Films with (010) faces that contain germanium and their surface energy and mean nearest-neighbour distance

We consider 17 films with (010) faces that contain germanium. Their surface energy and mean nearest-neighbour distance were calculated with UPET at the PET-OMat-S level and are listed below.

```
crystal	crystal structure	film	surface energy (J/m²)	mean nearest-neighbour distance (Å)
PtGe2(010)	Pnnm	6.3 Å	0.9	2.525
Si3Ge3SnC(010)	Cm	7.6 Å	0.7	2.188
YAlGe(010)	Cmcm	15.5 Å	1.2	2.829
ZrSiGe(010)	Fdd2	9.1 Å	1.4	2.630
WMoSi3Ge(010)	Amm2	6.9 Å	1.9	2.576
Ni2SiGe(010)	P2_1/m	6.7 Å	1.5	2.280
SiGeSnN4(010)	P2_1/m	7.9 Å	1.7	1.786
Ni2Ge(010)	Pnma	3.8 Å	1.5	2.416
GeSnTeS(010)	Cm	4.2 Å	0.2	2.603
TiPtGe2(010)	Pmc2_1	6.4 Å	1.3	2.544
PtGe(010)	Pnma	7.4 Å	1.0	2.492
Pt2SiGe(010)	Pmc2_1	18.1 Å	1.5	2.431
W3Si5Ge(010)	Fmm2	13.7 Å	2.0	2.561
Si3Ge3Sn2C2(010)	Cm	3.8 Å	0.7	2.045
Si2GeN4(010)	P2_1/m	7.4 Å	2.4	1.713
NiPdGe2(010)	Pmc2_1	6.0 Å	1.3	2.440
FeNiGe2(010)	Pmn2_1	16.4 Å	1.8	2.371
```

No clear connection between the surface energy and the mean nearest-neighbour distance can be seen among these crystals. Of the crystals in the table, 4 contain tin. Their mean surface energy is 0.8 J/m², and that of the others 1.5 J/m². Si2GeN4(010) shows the highest surface energy in the table (2.4 J/m²), while the lowest belongs to GeSnTeS(010) (0.2 J/m²).